**Crystals of three elements: bulk modulus, Poisson's ratio, elastic constant C11 and shear modulus**

The values of bulk modulus, Poisson's ratio, elastic constant C11 and shear modulus shown here for 10 crystals of three elements were obtained from calculations with vdW-DF-cx, run in VASP.

```
crystal         structure  bulk modulus (GPa)  Poisson's ratio  C11 (GPa)  shear modulus (GPa)
BaNbO3   cubic perovskite              183.48            0.281      350.6                 93.9
TiGeO3   cubic perovskite              193.59            0.300      339.8                 89.1
HfGeO3   cubic perovskite              180.19            0.306      373.1                 80.2
GeSnO3   cubic perovskite              166.17            0.299      313.1                 77.3
ZrGeO3   cubic perovskite              168.45            0.318      337.7                 69.8
AlGaNi2           Heusler              170.29            0.342      200.5                 60.1
ScZn2Au           Heusler              113.92            0.331      136.7                 43.4
LaNbO3   cubic perovskite              199.26            0.419      367.9                 34.2
LiZn2Au           Heusler               92.59            0.371       98.5                 26.1
Zn2AgAu           Heusler              125.61            0.403      133.0                 26.0
```

In most pairs of crystals, the one with the higher Poisson's ratio has the lower shear modulus. The comparison of TiGeO3 with GeSnO3 runs against the tendency: the Poisson's ratio of TiGeO3 is higher (0.300 against 0.299), whereas its shear modulus is higher (89.1 GPa against 77.3 GPa). The highest Poisson's ratio in the table belongs to LaNbO3 (0.419), the lowest to BaNbO3 (0.281).